A comparison of bulk modulus and Young's modulus across crystals of four elements

This table summarises the bulk modulus and Young's modulus of 7 crystals of four elements. The values are not measured but were calculated with PBE in VASP 6.6.1.

| crystal | structure | bulk modulus (GPa) | Young's modulus (GPa) |
|---|---|---|---|
| Rb2TaNbO6 | Fm-3m | 177.31 | 293.9 |
| Zr2Co2BiSb | R3m | 126.96 | 177.7 |
| Ba2TiSnO6 | Amm2 | 121.67 | 195.9 |
| AlGeAsSe | P4/mmm | 69.85 | 117.2 |
| Ba2CaPbO | P4/mmm | 37.87 | 61.0 |
| ScSnSe2I | I-4m2 | 36.94 | 31.3 |
| Li4ZnCdCl8 | F-43m | 30.17 | 30.4 |

A higher bulk modulus is, for the most part, accompanied by a higher Young's modulus. Zr2Co2BiSb departs from this trend. Its bulk modulus is higher than that of Ba2TiSnO6 (126.96 GPa against 121.67 GPa), yet its Young's modulus is lower (177.7 GPa against 195.9 GPa). The 3 crystals that contain oxygen have a mean Young's modulus of 183.6 GPa, compared with 89.1 GPa for the remainder.